### Table of maximum zone-centre phonon frequency without LO shift, minimum direct gap, mean nearest-neighbour distance and formation energy for crystals of space group P-6m2

Here are calculated maximum zone-centre phonon frequency without LO shift, minimum direct gap, mean nearest-neighbour distance and formation energy for 6 crystals of space group P-6m2. The calculations were done with PBEsol in VASP 6.6.1.

\begin{tabular}{lrrrr}
\hline
crystal & max. phonon at Γ, no LO shift (cm⁻¹) & minimum direct gap (eV) & mean nearest-neighbour distance (Å) & formation energy (eV/atom) \\
\hline
Zn2BrCl3 & 299.86 & 0.847 & 2.3827 & -0.871 \\
LiScS2 & 334.30 & 0.985 & 2.4977 & -1.631 \\
Ca2PBr & 235.42 & 1.356 & 2.8512 & -1.397 \\
AlGaIn2O6 & 717.17 & 2.107 & 1.9639 & -2.101 \\
KSrSiO3F & 1110.10 & 2.924 & 1.9650 & -2.684 \\
Cs3BrCl2 & 144.43 & 4.459 & 3.4786 & -1.945 \\
\hline
\end{tabular}

Crystals with a larger minimum direct gap mostly have a lower formation energy, though not in every case. One exception is Ca2PBr: its minimum direct gap is larger than that of LiScS2 (1.356 eV against 0.985 eV), yet its formation energy is higher (−1.397 eV/atom against −1.631 eV/atom).